Calculation results for films with (0001) faces, surface energy and density of states near the Fermi level

Below are 9 films with (0001) faces. For each, the surface energy and density of states near the Fermi level were calculated. The calculations used PBE in SIESTA 5.4.2.

| crystal | crystal structure | film | surface energy (J/m²) | DOS within 0.2 eV of the Fermi level (states/eV per atom) |
|---|---|---|---|---|
| Sc(0001) | hcp | 20.6 Å | 1.38 | 2.27 |
| La3Y(0001) | P6_3/mmc | 6.0 Å | 0.82 | 1.67 |
| Zr3Hf(0001) | P6_3/mmc | 10.2 Å | 1.77 | 1.52 |
| Ti(0001) | hcp | 20.9 Å | 2.11 | 1.36 |
| Ni3S2(0001) | R32 | 4.8 Å | 1.33 | 1.33 |
| WPb2(0001) | P6_222 | 5.1 Å | 0.40 | 1.03 |
| PdPt3Bi8(0001) | R-3 | 7.8 Å | 0.77 | 0.59 |
| CuAu2(0001) | P-3m1 | 20.1 Å | 0.76 | 0.27 |
| TiC(0001) | P6_3/mmc | 17.2 Å | 1.83 | 0.15 |

Ti(0001) has the highest surface energy in the table, at 2.11 J/m². WPb2(0001) has the lowest, at 0.40 J/m². Here the density of states near the Fermi level does not follow the surface energy in any clear pattern.